# Shear modulus and volume per atom across crystals that contain tellurium

Values for shear modulus and volume per atom of 10 crystals that contain tellurium come from rev-vdW-DF2 calculations run in CP2K.

```
crystal	structure	shear modulus (GPa)	volume per atom (Å³)
Pt3Te4Se2	R3	31.2	24.6
TaWTe4	P-6m2	25.3	27.3
HfSnTe2S2	Imma	17.4	28.1
GeTe	Pnma	25.8	28.6
Sc4GeTe7	P-3m1	19.8	29.8
WSnTe4	P2/m	19.4	30.6
Pb2TeSe	P4/mmm	24.9	33.3
AlInTe2	P-6m2	13.2	34.5
CdBi4Te7	P-3m1	17.7	34.7
Rb2Te	antifluorite	5.8	51.6
```

A higher shear modulus usually goes with a smaller volume per atom. Compare Pb2TeSe and HfSnTe2S2: the shear modulus of Pb2TeSe is higher (24.9 GPa against 17.4 GPa), while its volume per atom is larger (33.3 Å³ against 28.1 Å³). At 31.2 GPa, the shear modulus of Pt3Te4Se2 is the highest here. The shear modulus of Rb2Te, 5.8 GPa, is the lowest.